Calculated mean nearest-neighbour distance and density for crystals of three elements

The numbers below are calculated, not measured. They give mean nearest-neighbour distance and density for 10 crystals of three elements, from MACE-MPA-0 runs in MACE. The mean atomic mass isn't a calculated result. It follows from the formula.

| crystal | structure | mean atomic mass (u) | mean nearest-neighbour distance (Å) | density (g/cm³) |
|---|---|---|---|---|
| LaTaTe | P4/nmm | 149.15 | 3.06 | 8.37 |
| PdPt3Si4 | Amm2 | 100.50 | 2.42 | 11.62 |
| Ta4AlC3 | P6_3/mmc | 98.35 | 2.27 | 12.90 |
| BaMn2Sb2 | I4/mmm | 98.15 | 2.88 | 6.23 |
| Hf2CN | R-3m | 95.75 | 2.26 | 13.15 |
| Co3Pd3Mo2 | Pmmm | 85.99 | 2.62 | 10.57 |
| CrNiAs | P-62m | 61.87 | 2.40 | 7.63 |
| Zr2NbN3 | C2/m | 52.90 | 2.26 | 7.43 |
| NaAlO2 | R-3m | 20.49 | 2.06 | 3.47 |
| BeSiN2 | I-42d | 16.28 | 1.76 | 3.19 |

Hf2CN has the highest density, at 13.15 g/cm³. BeSiN2 has the lowest, at 3.19 g/cm³. Crystals with a higher density mostly have a higher mean atomic mass as well. It's a tendency, not a rule. Compare Hf2CN with LaTaTe. Hf2CN has a higher density (13.15 g/cm³ against 8.37 g/cm³). Its mean atomic mass, though, is lower: 95.75 u against 149.15 u. Why is LaTaTe less dense than Hf2CN with heavier atoms? Its atoms take up more room, 29.595 Å³ against 12.093 Å³.